### Calculated net spin moment per atom and degree of spin polarisation near the Fermi level of crystals that contain niobium

The table collects calculated net spin moment per atom and degree of spin polarisation near the Fermi level for 8 crystals that contain niobium. The method was PBEsol, and the program Quantum ESPRESSO 7.5. Before these calculations, the structures were relaxed with PBE. Unlike the other columns, the mean atomic mass was not calculated but taken from the formula.

| crystal | mean atomic mass (u) | net moment per atom (μB) | degree of spin polarisation (%) |
|---|---|---|---|
| Nb3CoAgMo3 (R3) | 92 | 0.2 | 11.3 |
| NbVO4 (Cmmm) | 35 | 0.3 | 84.7 |
| TiNbO4 (I-4m2) | 34 | 0.1 | 67.9 |
| Sr2NbVO6 (P4/mmm) | 42 | 0.2 | 44.3 |
| NbRuO4 (Cmmm) | 43 | 0.2 | 42.4 |
| NbVO4 (P-4m2) | 35 | 0.3 | 86.6 |
| NbCrCN (R3m) | 43 | 0.5 | 8.3 |
| NbMnO4 (I-4m2) | 35 | 0.7 | 81.7 |

Looking down the column for degree of spin polarisation near the Fermi level, we find the highest value for NbVO4 (P-4m2) (86.6 %) and the lowest for NbCrCN (8.3 %). There is a tendency for degree of spin polarisation near the Fermi level and mean atomic mass to run in opposite directions: a higher degree of spin polarisation near the Fermi level generally comes with a lower mean atomic mass. Compare NbVO4 (Cmmm) with TiNbO4. The degree of spin polarisation near the Fermi level of NbVO4 (Cmmm) is 84.7 %, that of TiNbO4 67.9 %, and yet the mean atomic mass of NbVO4 (Cmmm) (35 u) is higher than that of TiNbO4 (34 u). Averaged over the 3 crystals that contain vanadium, the degree of spin polarisation near the Fermi level is 71.9 %. Over the remaining crystals it is 42.3 %.